Density, band gap and volume per atom for a set of crystals of space group Cm

The table lists the density, band gap and volume per atom of 11 crystals of space group Cm. All values were calculated with PBEsol+D3(BJ) in SIESTA 5.4.2.

```
crystal      density (g/cm³)  band gap (eV)  volume per atom (Å³)
Ga4SbAsP2               4.97            0.2                22.445
Al2SeS                  3.08            1.0                22.252
Ga2SeS                  4.72            1.1                22.041
Cd4Te3Se                5.90            0.6                32.045
GaIn4Sb3As2             5.73            0.0                30.237
GaIn4Sb2P3              5.30            0.0                27.109
In2SeS                  5.34            0.5                26.485
AlIn4Sb2P3              5.04            0.0                27.096
Al4InSb2As3             4.42            1.1                25.985
Mg2ZnCdO4               4.76            1.4                12.671
AlIn4SbAs5P             5.24            0.2                26.750
```

Consider Al2SeS 1.0 eV, Ga2SeS 1.1 eV, In2SeS 0.5 eV. One element goes down a group from each crystal to the next. The band gap does not change in one direction. The band gap and the volume per atom tend to move in opposite directions. A larger band gap mostly goes with a smaller volume per atom. One exception is Cd4Te3Se. It has a larger band gap than AlIn4Sb2P3 (0.6 eV against 0.0 eV), but a larger volume per atom (32.045 Å³ against 27.096 Å³).